Cobalt vacancies in crystals that contain cobalt: density of states near the Fermi level, maximum atomic spin moment and outward shift of the neighbours

The values in the table come from PBE calculations in the unnamed code and give the density of states near the Fermi level, maximum atomic spin moment and outward shift of the neighbours of 7 cobalt vacancies in crystals that contain cobalt.

| crystal | crystal structure | defect | DOS within 0.4 eV of the Fermi level (states/eV per atom) | max. spin moment of an atom (μB) | mean outward shift of neighbours (Å) |
|---|---|---|---|---|---|
| FeCo | R-3m | Co vacancy, cell of 31 atoms | 1.16 | 2.603 | -0.036 |
| MnCo2Ni | Pmm2 | Co vacancy (next to 6 Co, 4 Mn and 2 Ni), cell of 31 atoms | 1.43 | 2.513 | -0.030 |
| CoO | R-3m | Co vacancy, cell of 27 atoms | 0.94 | 2.355 | 0.142 |
| LiCo2O4 | P2/m | Co vacancy (site 1 of 2), cell of 27 atoms | 0.51 | 0.683 | 0.198 |
| Fe2CoNiB4 | Pm | Co vacancy, cell of 31 atoms | 0.57 | 0.871 | 0.013 |
| MnCoNi6 | P4/mmm | Co vacancy, cell of 31 atoms | 1.18 | 3.267 | -0.013 |
| Fe4Co | I4/m | Co vacancy, cell of 24 atoms | 0.78 | 2.634 | -0.083 |

The outward shift of the neighbours is largest for the Co vacancy in LiCo2O4, at 0.198 Å, and smallest for the Co vacancy in Fe4Co, at -0.083 Å. The table shows a general tendency for the outward shift of the neighbours to decrease as the maximum atomic spin moment increases, although not in every case. The tendency does not hold for the Co vacancy in MnCoNi6 and the Co vacancy in FeCo. With 3.267 μB against 2.603 μB, the Co vacancy in MnCoNi6 has the larger maximum atomic spin moment, yet its outward shift of the neighbours is larger: -0.013 Å against -0.036 Å.